Calculated mean nearest-neighbour distance and density are tabulated for 8 crystals of space group P6_3/mmc that contain indium. Calculations were done with PBE in VASP. Mean atomic masses are taken from the formulas, not from the calculations.

| crystal | mean nearest-neighbour distance (Å) | mean atomic mass (u) | density (g/cm³) |
|---|---|---|---|
| InPb2N | 2.776 | 136 | 9.4 |
| InSn2N | 2.660 | 92 | 7.1 |
| LaInGe | 2.923 | 109 | 6.8 |
| InGe2N | 2.472 | 69 | 6.5 |
| Ga3In | 3.005 | 81 | 6.3 |
| MnInO3 | 2.004 | 44 | 6.0 |
| InSi2N | 2.348 | 46 | 5.1 |
| CsInCl3 | 2.996 | 71 | 3.4 |

InPb2N has the highest density in the table, at 9.4 g/cm³. CsInCl3 has the lowest, at 3.4 g/cm³. Where the density is higher, the mean atomic mass is usually higher as well. Compare MnInO3 (density 6.0 g/cm³, mean atomic mass 44 u) with CsInCl3 (density 3.4 g/cm³, mean atomic mass 71 u). MnInO3 has the higher density, yet the lower mean atomic mass. Volume per atom: 34.356 Å³ for CsInCl3, 12.040 Å³ for MnInO3. This accounts for the lower density of CsInCl3, even though its atoms are heavier, because density is mean atomic mass divided by volume per atom. For the series InSi2N 5.1 g/cm³, InGe2N 6.5 g/cm³, InSn2N 7.1 g/cm³, InPb2N 9.4 g/cm³, one element is replaced by the next heavier member of its group each time. The density rises at every step.